Survey of surface energy and mean nearest-neighbour distance across films that contain indium

For each of 17 films that contain indium, the surface energy and mean nearest-neighbour distance given in the table were obtained from PET-OMAD-S+D3(BJ) calculations carried out with UPET.

```
crystal          crystal structure    film  surface energy (J/m²)  mean nearest-neighbour distance (Å)
In2S3(11-20)                   R-3   6.5 Å                   0.61                                 2.45
GaInSbAs(11-20)               P3m1   4.3 Å                   0.67                                 2.51
CuInS2(110)                  I-42d   3.9 Å                   0.68                                 2.28
AlIn2SbAs2(100)               Imm2   4.4 Å                   0.70                                 2.54
In5SbAs4(11-20)                R3m   6.6 Å                   0.74                                 2.64
Al2InSb3(11-20)               P3m1   6.6 Å                   0.77                                 2.67
In5SbP4(11-20)                 R3m   8.5 Å                   0.82                                 2.55
AlGaInP3(11-20)               P3m1   4.0 Å                   0.93                                 2.33
SrIn2P2(11-20)            P6_3/mmc   6.1 Å                   1.13                                 2.59
In2O3(10-11)                  R-3c   6.9 Å                   1.29                                 2.10
Al2InP3(010)                  Imm2   5.9 Å                   1.30                                 2.36
ScInN2(110)                 P4/mmm   9.1 Å                   1.60                                 2.21
ScAlIn2N4(010)                  Cm   5.1 Å                   1.97                                 1.95
Sc5InN6(100)                  C2/m  20.5 Å                   1.99                                 2.19
GaInN2(11-20)                 R-3m   7.9 Å                   2.19                                 2.09
InAlN2(010)                 Pna2_1  10.0 Å                   2.26                                 1.91
AlGaInN3(001)                 P2_1   4.9 Å                   2.43                                 1.87
```

Crystals with a higher surface energy tend to have a smaller mean nearest-neighbour distance, although the trend is not without exceptions. SrIn2P2(11-20) and CuInS2(110) go against this tendency. SrIn2P2(11-20) has the higher surface energy of the two (1.13 J/m² against 0.68 J/m²). Yet its mean nearest-neighbour distance is larger: 2.59 Å against 2.28 Å. Among the crystals in the table, Al2InSb3(11-20) has the largest mean nearest-neighbour distance, at 2.67 Å, and AlGaInN3(001) has the smallest mean nearest-neighbour distance, at 1.87 Å.